Table of Young's modulus, transverse speed of sound, volume per atom and longitudinal speed of sound for crystals that contain lead

The table below covers 13 crystals that contain lead. Its columns give the Young's modulus, transverse speed of sound, volume per atom and longitudinal speed of sound. None of these values was measured. They come from PET-OMAD-S calculations in UPET.

```json
[
  {"crystal": "Si4GePbN8", "structure": "R3m", "Young's modulus (GPa)": 378.6, "transverse speed of sound (km/s)": 4.976, "volume per atom (Å³)": 9.688, "longitudinal speed of sound (km/s)": 8.49},
  {"crystal": "V10SiPbB4", "structure": "I422", "Young's modulus (GPa)": 326.9, "transverse speed of sound (km/s)": 4.372, "volume per atom (Å³)": 11.678, "longitudinal speed of sound (km/s)": 7.31},
  {"crystal": "Si5GeSnPb", "structure": "Cm", "Young's modulus (GPa)": 80.7, "transverse speed of sound (km/s)": 2.588, "volume per atom (Å³)": 24.018, "longitudinal speed of sound (km/s)": 4.79},
  {"crystal": "SrMo2PbO8", "structure": "I-4", "Young's modulus (GPa)": 74.5, "transverse speed of sound (km/s)": 2.196, "volume per atom (Å³)": 14.545, "longitudinal speed of sound (km/s)": 4.28},
  {"crystal": "Mg2Pb", "structure": "antifluorite", "Young's modulus (GPa)": 62.5, "transverse speed of sound (km/s)": 2.176, "volume per atom (Å³)": 26.509, "longitudinal speed of sound (km/s)": 3.70},
  {"crystal": "ZnCu2PbS4", "structure": "I-42m", "Young's modulus (GPa)": 65.6, "transverse speed of sound (km/s)": 2.118, "volume per atom (Å³)": 20.124, "longitudinal speed of sound (km/s)": 4.33},
  {"crystal": "Ca2GaPb", "structure": "Amm2", "Young's modulus (GPa)": 57.5, "transverse speed of sound (km/s)": 2.107, "volume per atom (Å³)": 28.201, "longitudinal speed of sound (km/s)": 3.57},
  {"crystal": "MgPb4Te2Se3", "structure": "R3m", "Young's modulus (GPa)": 59.0, "transverse speed of sound (km/s)": 1.714, "volume per atom (Å³)": 28.662, "longitudinal speed of sound (km/s)": 3.15},
  {"crystal": "GeSn2Pb2", "structure": "Imm2", "Young's modulus (GPa)": 38.3, "transverse speed of sound (km/s)": 1.442, "volume per atom (Å³)": 34.782, "longitudinal speed of sound (km/s)": 2.86},
  {"crystal": "LaPdPb2", "structure": "P4/mmm", "Young's modulus (GPa)": 55.5, "transverse speed of sound (km/s)": 1.373, "volume per atom (Å³)": 25.229, "longitudinal speed of sound (km/s)": 2.90},
  {"crystal": "AuPdPb4", "structure": "I422", "Young's modulus (GPa)": 42.4, "transverse speed of sound (km/s)": 1.084, "volume per atom (Å³)": 24.151, "longitudinal speed of sound (km/s)": 2.55},
  {"crystal": "HgPb2TeS2", "structure": "P3m1", "Young's modulus (GPa)": 15.8, "transverse speed of sound (km/s)": 0.875, "volume per atom (Å³)": 30.126, "longitudinal speed of sound (km/s)": 2.05},
  {"crystal": "Hg3PbSe4", "structure": "P-43m", "Young's modulus (GPa)": 15.1, "transverse speed of sound (km/s)": 0.836, "volume per atom (Å³)": 31.117, "longitudinal speed of sound (km/s)": 2.63}
]
```

- In most cases a larger volume per atom goes with a lower Young's modulus.
- Take MgPb4Te2Se3 and AuPdPb4. The volume per atom of MgPb4Te2Se3 is larger, 28.662 Å³ against 24.151 Å³. But its Young's modulus is higher, 59.0 GPa against 42.4 GPa.
- The mean volume per atom is 15.128 Å³ for the 3 crystals that contain silicon. It is 26.345 Å³ for all the others.
- Of all crystals here, GeSn2Pb2 has the largest volume per atom: 34.782 Å³. Si4GePbN8 has the smallest volume per atom: 9.688 Å³.